Density and mean nearest-neighbour distance of crystals of space group P2/m

Listed below are the density and mean nearest-neighbour distance of 15 crystals of space group P2/m, as calculated using PBEsol and the VASP 6.6.1 code. The mean atomic mass was obtained from the formula and not from the calculations. These results do not imply that all of the crystals can be prepared. Calculations of this kind are silent on that question, and some of the structures are hypothetical.

```
crystal     density (g/cm³)  mean atomic mass (u)  mean nearest-neighbour distance (Å)
MgZnC2N4              3.306                    21                                 1.47
MgAlSi4               2.498                    27                                 2.50
BaCaSi4               3.488                    48                                 2.62
ZrTiSi2               5.117                    49                                 2.62
Zr4SiN3               6.569                    54                                 2.29
CrReS4                6.950                    61                                 2.26
Hf3GeO8               8.762                    61                                 1.99
ScInAg2S4             4.557                    63                                 2.38
Hf3Ti3CN5            10.000                    63                                 2.16
TaMo3N4              10.884                    66                                 2.17
KSc2AgSe4             4.938                    69                                 2.75
Ti3W                  8.474                    82                                 2.68
TiMo5                 9.539                    88                                 2.68
Co3AuSn4              9.934                   106                                 2.54
InAu2PdSn4            9.758                   136                                 2.74
```

In general, a higher density is accompanied by a higher mean atomic mass. An exception is Hf3GeO8: its density (8.762 g/cm³) is higher than that of KSc2AgSe4 (4.938 g/cm³), yet its mean atomic mass (61 u) is lower than that of KSc2AgSe4 (69 u). Heavier atoms would by themselves raise the density of KSc2AgSe4. However, its volume per atom of 23.2 Å³, compared with 11.6 Å³ for Hf3GeO8, more than compensates, and as density is the mean atomic mass divided by the volume per atom, KSc2AgSe4 ends up the less dense crystal. The trend is also broken by Hf3Ti3CN5 relative to Ti3W: despite a higher density (10.000 g/cm³ versus 8.474 g/cm³), Hf3Ti3CN5 shows a mean atomic mass of 63 u, which is lower than the 82 u of Ti3W. Although the atoms of Ti3W are heavier, it is the less dense of the two because they take up more room, with a volume per atom of 16.0 Å³ against 10.5 Å³ for Hf3Ti3CN5. Since density is the mean atomic mass divided by the volume per atom, this accounts for the difference entirely. The 4 crystals that contain silicon have a mean density of 4.418 g/cm³, compared with 7.918 g/cm³ for the remainder. The density ranges from 2.498 g/cm³ for MgAlSi4 to 10.884 g/cm³ for TaMo3N4.